## Data set of elastic constant C33 and band gap for crystals that contain barium

For 20 crystals that contain barium, the table reports the elastic constant C33 and band gap. These are calculated values: VASP 6.6.1 was used with PBEsol throughout.

```
crystal      structure  C33 (GPa)  band gap (eV)
BaCd2P2          P-3m1       99.7          0.766
BaSrCl4         P4/mmm       64.5          5.029
Ba3Te2Se         P-6m2       65.0          1.660
BaGeF6            R-3m      125.5          5.797
BaPbO2            R-3m      161.3          0.000
BaAgSb        P6_3/mmc       52.3          0.000
BaNaTa2O6       P4/mmm      421.1          0.000
BaPbH6            R-3m      120.4          0.000
BaZrP2O8         P-3m1       82.4          3.955
BaLi2Ta2O7      I4/mmm       96.3          2.150
Rb2BaMgP2O8      P-3m1      153.6          5.206
Ba3Hf2PbO9      P4/mmm      299.3          1.019
BaTiS3            P4mm       84.6          0.000
BaGe2        CdI2 type       73.3          0.000
Ba2NiPtO6         P3m1      179.5          0.750
BaPbF6            R-3m      112.7          2.969
BaAuAs        P6_3/mmc       74.0          0.000
BaAlS2F         P4/mmm      132.1          0.000
BaNa2NCl        P4/mmm       72.5          0.000
BaNbPO2         P4/mmm      248.6          0.000
```

The band gap does not follow the elastic constant C33 in any clear way here. The elastic constant C33 ranges from 52.3 GPa for BaAgSb to 421.1 GPa for BaNaTa2O6.